The density of states near the Fermi level and Fermi velocity below were calculated for 9 crystals that contain silicon with optB88-vdW, using CP2K. All crystal structures had first been relaxed with PBEsol. The mean atomic mass is derived from the formula alone.

```
crystal  structure  DOS within 0.2 eV of the Fermi level (states/eV per atom)  mean atomic mass (u)  mean Fermi velocity (×10⁵ m/s)
HfMoSiN        R3m                                                      0.742                  79.1                            3.08
HfVSiN         R3m                                                      0.619                  67.9                            3.28
HfTiSiN        R3m                                                      0.546                  67.1                            4.65
ScSi          Cmcm                                                      0.529                  36.5                            4.17
ZrHfSiN        R3m                                                      0.443                  78.0                            5.83
WSiC2          R3m                                                      0.392                  59.0                            3.40
NiSi2     fluorite                                                      0.288                  38.3                            7.00
NiIrSi2       Pmm2                                                      0.281                  76.8                            5.49
SiC        WC type                                                      0.281                  20.0                           10.84
```

The highest Fermi velocity belongs to SiC (10.84 ×10⁵ m/s), the lowest to HfMoSiN (3.08 ×10⁵ m/s). The Fermi velocity is mostly lower where the density of states near the Fermi level is higher. Compare HfTiSiN with WSiC2. With 0.546 states/eV per atom, HfTiSiN has the higher density of states near the Fermi level (against 0.392 states/eV per atom), yet its Fermi velocity of 4.65 ×10⁵ m/s is higher than the 3.40 ×10⁵ m/s of WSiC2. Such calculations say nothing about whether every one of these crystals can be made, and some have been described only on paper.